The table below lists minimum direct gap, ionisation energy and electron affinity for 12 films with (11-20) faces. All values were calculated with AM05 in SIESTA. The structures were not relaxed with the method used here. That step was done with PBE.

| crystal | crystal structure | film | minimum direct gap (eV) | ionisation energy (eV) | electron affinity (eV) |
|---|---|---|---|---|---|
| Al4SbAs2P(11-20) | R3m | 4.1 Å | 1.950 | 5.40 | 3.5 |
| Ga2InSbAs2(11-20) | P3m1 | 8.6 Å | 0.985 | 4.73 | 3.7 |
| Si(11-20) | R-3 | 7.1 Å, H-capped | 1.585 | 4.75 | 3.4 |
| In5AsP4(11-20) | R3m | 8.5 Å | 1.280 | 5.02 | 3.7 |
| Li3LaSeC(11-20) | P3m1 | 4.0 Å | 0.959 | 2.62 | 1.8 |
| Al5As3P2(11-20) | R3m | 4.0 Å | 2.171 | 5.66 | 3.6 |
| ZnCd2Te3(11-20) | P3m1 | 6.8 Å | 1.714 | 5.28 | 3.6 |
| Ga5SbAs4(11-20) | R3m | 8.3 Å | 1.149 | 4.75 | 3.7 |
| Al2GaP3(11-20) | P3m1 | 7.8 Å | 1.488 | 5.41 | 4.1 |
| Al3AsP2(11-20) | P3m1 | 3.9 Å | 2.255 | 5.71 | 3.5 |
| AlH3(11-20) | R-3c | 9.0 Å | 2.038 | 6.35 | 4.6 |
| CdZnS2(11-20) | P3m1 | 4.0 Å | 2.991 | 6.31 | 3.3 |

The highest ionisation energy belongs to AlH3(11-20), with 6.35 eV. The lowest belongs to Li3LaSeC(11-20), with 2.62 eV. Crystals with a higher ionisation energy mostly have a larger minimum direct gap as well. It is a tendency, not a strict rule. Al2GaP3(11-20) and ZnCd2Te3(11-20) go against this. Al2GaP3(11-20) has the higher ionisation energy, 5.41 eV against 5.28 eV. Yet its minimum direct gap is smaller, 1.488 eV against 1.714 eV. For the 5 crystals that contain aluminium, I get a mean ionisation energy of 5.71 eV. The remaining ones give 4.78 eV. AlH3(11-20) and CdZnS2(11-20) have nearly the same ionisation energy, 6.35 eV and 6.31 eV. Their minimum direct gap differs clearly, 2.038 eV against 2.991 eV.